Table of mean nearest-neighbour distance, bulk modulus, effective electron mass and transverse speed of sound: crystals that contain oxygen

For 9 crystals that contain oxygen, mean nearest-neighbour distance, bulk modulus, effective electron mass and transverse speed of sound were calculated with PBEsol in VASP, and the table gives the results.

| crystal | mean nearest-neighbour distance (Å) | bulk modulus (GPa) | electron mass (mₑ) | transverse speed of sound (km/s) |
|---|---|---|---|---|
| RbKCu2O4 (Amm2) | 2.04 | 38.12 | 1.299 | 2.1 |
| HfGeO4 (F-43m) | 1.77 | 100.54 | 0.733 | 2.3 |
| Ta2CdO6 (C2/m) | 1.92 | 115.85 | 0.887 | 2.5 |
| SrMnSeO6 (P312) | 1.90 | 115.88 | 0.787 | 3.4 |
| ScGaCu2O4 (R-3m) | 1.88 | 153.99 | 0.470 | 3.1 |
| SnO2 (Pbca) | 2.05 | 166.02 | 0.185 | 3.3 |
| ZrGe2SnO8 (C222) | 1.93 | 170.27 | 0.378 | 3.2 |
| LaScAl2O6 (P-3m1) | 1.93 | 176.58 | 0.412 | 3.9 |
| SrTi2PbO6 (Fm-3m) | 2.12 | 187.53 | 0.591 | 4.0 |

- Of all entries, SrTi2PbO6 has the highest bulk modulus (187.53 GPa) and RbKCu2O4 the lowest (38.12 GPa).
- Crystals with a higher bulk modulus mostly have a higher transverse speed of sound as well.
- An exception is ZrGe2SnO8. Its bulk modulus, 170.27 GPa, is higher than that of SrMnSeO6, 115.88 GPa, but its transverse speed of sound, 3.2 km/s, is lower than the 3.4 km/s of SrMnSeO6.
- Ta2CdO6 and SrMnSeO6 match in bulk modulus (115.85 GPa against 115.88 GPa) but not in transverse speed of sound (2.5 km/s against 3.4 km/s).